### Computed minimum direct gap and effective electron mass of crystals that contain zirconium

Here we have 9 crystals that contain zirconium. Their minimum direct gap and effective electron mass were computed with PBEsol, using GPAW. The crystal structures had been relaxed beforehand, using PBE. A word of caution: some of these crystals exist only on paper. Calculations of this kind don't show whether all of them can be made.

| crystal | minimum direct gap (eV) | electron mass (mₑ) |
|---|---|---|
| PbZrO3 (cubic perovskite) | 2.306 | 0.27 |
| Ca2ZrPbO6 (P4/mmm) | 2.083 | 0.32 |
| ZrSn3S8 (R-3m) | 0.658 | 0.47 |
| Ba3ZrHf2O9 (Cmmm) | 3.498 | 0.48 |
| Zr3Sn2Pb5O15 (R3m) | 2.398 | 0.63 |
| ZrCdB2O6 (R-3) | 4.213 | 0.65 |
| ZrHfO4 (P-4m2) | 4.265 | 0.85 |
| Zr3HfO8 (P2) | 4.216 | 1.37 |
| ZrTiO4 (P4/nbm) | 2.930 | 3.05 |

- The minimum direct gap runs from 0.658 eV for ZrSn3S8 up to 4.265 eV for ZrHfO4.
- If you compare crystals two at a time, the one with the larger effective electron mass mostly also has the larger minimum direct gap.
- The tendency does not hold for ZrSn3S8 and PbZrO3. The effective electron mass is 0.47 mₑ for ZrSn3S8 and 0.27 mₑ for PbZrO3, while the minimum direct gap is 0.658 eV and 2.306 eV respectively, so the minimum direct gap of ZrSn3S8 is smaller.
- The 3 crystals that contain hafnium have a mean minimum direct gap of 3.993 eV, and the others one of 2.431 eV.